**Point defects in crystals that contain zirconium: outward shift of the neighbours, defect formation energy and maximum shift of a host atom**

For 12 point defects in crystals that contain zirconium, the table gives the outward shift of the neighbours, defect formation energy and maximum shift of a host atom that the unnamed code yields at the r2SCAN level.

| crystal | crystal structure | defect | mean outward shift of neighbours (Å) | defect formation energy (eV) | max. shift of a host atom (Å) |
|---|---|---|---|---|---|
| ZrPtSn2Se4S4 | – | Sn vacancy, sheet, cell of 35 atoms | -0.2 | 3.62 | 1.14 |
| ZrTi3Si8 | Amm2 | Si vacancy (next to 2 Si, 4 Ti and 2 Zr), cell of 35 atoms | -0.1 | 0.91 | 0.51 |
| ZrReSi | P-62m | Re vacancy, cell of 26 atoms | 0.0 | 2.40 | 0.12 |
| ZrGeTe4 | Cmc2_1 | Zr vacancy, cell of 35 atoms | 0.0 | 5.36 | 0.34 |
| Zr3AlIn2 | P4/mmm | Al-on-Zr antisite (next to 8 In and 4 Zr), cell of 24 atoms | 0.0 | 0.70 | 0.04 |
| Zr2HfN3 | Cm | N vacancy (site 1 of 6), cell of 35 atoms | 0.0 | 3.69 | 0.09 |
| ZrTa4C5 | C2/m | Ta vacancy (site 1 of 2), cell of 29 atoms | 0.1 | 4.53 | 0.14 |
| Zr2Al4C5 | R-3m | C vacancy (next to 3 Al and 3 Zr), cell of 43 atoms | 0.1 | 1.23 | 0.16 |
| ZrNbN2 | P-6m2 | Nb vacancy, cell of 35 atoms | 0.1 | 3.37 | 0.15 |
| Zr2NbMoN4 | Pmm2 | Mo vacancy, cell of 31 atoms | 0.2 | 0.31 | 0.19 |
| ZrHfTaSe6 | – | Se vacancy (next to 1 Hf and 2 Zr), sheet, cell of 26 atoms | 0.4 | 3.02 | 0.48 |
| ZrSeS | – | Se vacancy, sheet, cell of 35 atoms | 0.4 | 3.02 | 0.41 |

Across the table, the maximum shift of a host atom gives no clear guide to the defect formation energy. Splitting the table, we find a mean maximum shift of a host atom of 0.68 Å for the 3 crystals that contain selenium and of 0.19 Å for all others. The defects are neutral, and their energies refer to atoms exchanged with the pure elements.